**Calculated values of basal-plane Drude plasma energy, product of resistivity and mean free path, volume per atom and density, crystals that contain indium**

Values of basal-plane Drude plasma energy, product of resistivity and mean free path, volume per atom and density were calculated for 12 crystals that contain indium using PBEsol in the unnamed code and are tabulated here.

```json
[
  {"crystal": "Na2In", "structure": "I4/mcm", "basal-plane Drude plasma energy (eV)": 3.700, "resistivity × mean free path (×10⁻¹⁶ Ω m²)": 15.6, "volume per atom (Å³)": 31.1, "density (g/cm³)": 2.86},
  {"crystal": "InAu2Sn", "structure": "P3m1", "basal-plane Drude plasma energy (eV)": 7.282, "resistivity × mean free path (×10⁻¹⁶ Ω m²)": 10.2, "volume per atom (Å³)": 23.2, "density (g/cm³)": 11.23},
  {"crystal": "AlInSbN", "structure": "R3m", "basal-plane Drude plasma energy (eV)": 3.455, "resistivity × mean free path (×10⁻¹⁶ Ω m²)": 33.0, "volume per atom (Å³)": 21.3, "density (g/cm³)": 5.41},
  {"crystal": "In2CuAg", "structure": "P3m1", "basal-plane Drude plasma energy (eV)": 8.260, "resistivity × mean free path (×10⁻¹⁶ Ω m²)": 9.0, "volume per atom (Å³)": 19.2, "density (g/cm³)": 8.67},
  {"crystal": "InAg2", "structure": "R-3m", "basal-plane Drude plasma energy (eV)": 8.768, "resistivity × mean free path (×10⁻¹⁶ Ω m²)": 8.7, "volume per atom (Å³)": 18.7, "density (g/cm³)": 9.77},
  {"crystal": "In2Co", "structure": "I4/mcm", "basal-plane Drude plasma energy (eV)": 5.897, "resistivity × mean free path (×10⁻¹⁶ Ω m²)": 9.7, "volume per atom (Å³)": 18.3, "density (g/cm³)": 8.75},
  {"crystal": "InCd2N", "structure": "R-3m", "basal-plane Drude plasma energy (eV)": 5.588, "resistivity × mean free path (×10⁻¹⁶ Ω m²)": 14.8, "volume per atom (Å³)": 18.2, "density (g/cm³)": 8.05},
  {"crystal": "Ti3In", "structure": "P4/mmm", "basal-plane Drude plasma energy (eV)": 3.885, "resistivity × mean free path (×10⁻¹⁶ Ω m²)": 10.2, "volume per atom (Å³)": 17.6, "density (g/cm³)": 6.09},
  {"crystal": "InCu2Ag", "structure": "P-6m2", "basal-plane Drude plasma energy (eV)": 8.145, "resistivity × mean free path (×10⁻¹⁶ Ω m²)": 9.1, "volume per atom (Å³)": 17.3, "density (g/cm³)": 8.39},
  {"crystal": "InCu2Au", "structure": "P3m1", "basal-plane Drude plasma energy (eV)": 6.337, "resistivity × mean free path (×10⁻¹⁶ Ω m²)": 11.7, "volume per atom (Å³)": 15.7, "density (g/cm³)": 11.60},
  {"crystal": "In2Ni3Cu", "structure": "P-6m2", "basal-plane Drude plasma energy (eV)": 3.679, "resistivity × mean free path (×10⁻¹⁶ Ω m²)": 13.9, "volume per atom (Å³)": 15.4, "density (g/cm³)": 8.41},
  {"crystal": "InNi2Cu", "structure": "P4/mmm", "basal-plane Drude plasma energy (eV)": 3.837, "resistivity × mean free path (×10⁻¹⁶ Ω m²)": 15.6, "volume per atom (Å³)": 12.8, "density (g/cm³)": 9.62}
]
```

Ranked by basal-plane Drude plasma energy, the crystals largely fall in the reverse order in product of resistivity and mean free path, but the match is not exact. One exception is InNi2Cu compared with In2Ni3Cu. Its basal-plane Drude plasma energy of 3.837 eV exceeds the 3.679 eV of In2Ni3Cu, while its product of resistivity and mean free path of 15.6 ×10⁻¹⁶ Ω m² is larger than the 13.9 ×10⁻¹⁶ Ω m² of In2Ni3Cu. Across the table, AlInSbN is at the top end of the product of resistivity and mean free path range with 33.0 ×10⁻¹⁶ Ω m², and InAg2 is at the bottom end with 8.7 ×10⁻¹⁶ Ω m².